**Calculated density of states near the Fermi level and work function for films with (001) faces**

For 7 films with (001) faces, the density of states near the Fermi level and work function were calculated with PW91 in GPAW, and the results are collected below. Before these calculations, the structures were relaxed with PBE, which is not the method used for the values themselves.

```
crystal     crystal structure                    film  DOS within 0.2 eV of the Fermi level (states/eV per atom)  work function (eV)
HfN(001)            rock salt                   6.8 Å                                                        0.3                 2.4
AuSn4(001)               Ccce                  13.1 Å                                                        0.5                 4.2
TiN(001)            rock salt                   8.5 Å                                                        0.5                 2.9
TiSi2(001)                  –  9 Å, Ti at the surface                                                        0.8                 3.7
Ta2Mo(001)               Fmmm                  13.6 Å                                                        1.0                 4.7
Co(001)                   fcc                   5.3 Å                                                        1.5                 4.7
Rh(001)                   fcc                   7.7 Å                                                        2.1                 5.1
```

The work function and the density of states near the Fermi level largely go together: a larger work function usually comes with a higher density of states near the Fermi level. Not every pair fits, however. Compared with TiSi2(001), AuSn4(001) has the larger work function, 4.2 eV against 3.7 eV, and still its density of states near the Fermi level of 0.5 states/eV per atom is lower than the 0.8 states/eV per atom of TiSi2(001). At 5.1 eV, the work function of Rh(001) is the largest in the table. At the other end stands HfN(001), whose work function of 2.4 eV is the smallest.